**Computed density and volume per atom for crystals with the fcc structure**

Below are 18 crystals with the fcc structure with their density and volume per atom, calculated with PBE+D3(BJ) using VASP 6.6.1.

```
crystal  density (g/cm³)  volume per atom (Å³)
Os                  22.5                  14.1
Re                  21.0                  14.7
Ta                  16.4                  18.3
Pd                  12.0                  14.7
Tl                  11.6                  29.4
Cu                   9.3                  11.3
Ni                   9.3                  10.5
Zr                   6.8                  22.2
Ga                   6.5                  17.9
V                    6.4                  13.3
Y                    4.8                  31.0
Ba                   3.8                  60.5
Si                   3.4                  13.6
B                    3.1                   5.7
Al                   2.8                  15.8
Cs                   2.0                 111.1
Mg                   1.9                  21.8
Li                   0.6                  18.1
```

Knowing the volume per atom of a crystal in this table says little about its density. Density is the mean atomic mass divided by the volume per atom. With mass in u and volume in Å³, multiply by 1.6605 to get g/cm³. The density is highest for Os (22.5 g/cm³) and lowest for Li (0.6 g/cm³). Compare Ta and Li. Their volume per atom is nearly equal, 18.3 Å³ and 18.1 Å³, while their density clearly differs, 16.4 g/cm³ and 0.6 g/cm³.